Computed work function, density of states near the Fermi level and energy above the bulk across sheets that contain zirconium

Here you will find 12 sheets that contain zirconium with their work function, density of states near the Fermi level and energy above the bulk, each value calculated using PBE+D3(BJ) as implemented in GPAW 26.7.0.

```
crystal             form  work function (eV)  DOS within 0.2 eV of the Fermi level (states/eV per atom)  energy above the bulk (J/m²)
Zr2Sn2Se7S  single layer               5.830                                                       0.19                           0.4
ZrTiSn2Se8  single layer               5.667                                                       0.22                           0.4
ZrSnSe4         3 layers               5.829                                                       0.25                           0.4
ZrSnTe2Se2      2 layers               5.405                                                       0.27                           0.4
Zr2HfSnTe8  single layer               5.085                                                       0.29                           0.5
ZrTe2           5 layers               4.866                                                       0.33                           0.6
ZrTaS4          2 layers               5.268                                                       0.35                           0.5
ZrSnTe4         2 layers               5.193                                                       0.36                           0.5
ZrMoTe2Se2  single layer               4.772                                                       0.42                           0.5
ZrPbPBr         2 layers               4.244                                                       0.43                           0.4
ZrHfNbTe6       2 layers               4.683                                                       0.54                           0.6
ZrMoSe4     single layer               5.607                                                       0.57                           0.6
```

Looking down the table, you will see that a lower density of states near the Fermi level mostly comes with a larger work function, although not in every case. There are exceptions, ZrMoSe4 among them. Its work function (5.607 eV) is larger than that of ZrTe2 (4.866 eV), while its density of states near the Fermi level (0.57 states/eV per atom) is higher than that of ZrTe2 (0.33 states/eV per atom). A mean work function of 5.518 eV is found for the 6 crystals that contain selenium, against 4.890 eV for the remaining ones. With a work function of 5.667 eV, ZrTiSn2Se8 is close to ZrMoSe4 at 5.607 eV. Their densities of states near the Fermi level are not close, though, at 0.22 states/eV per atom and 0.57 states/eV per atom. At 5.830 eV, Zr2Sn2Se7S tops the table in work function, while ZrPbPBr sits at the bottom with 4.244 eV.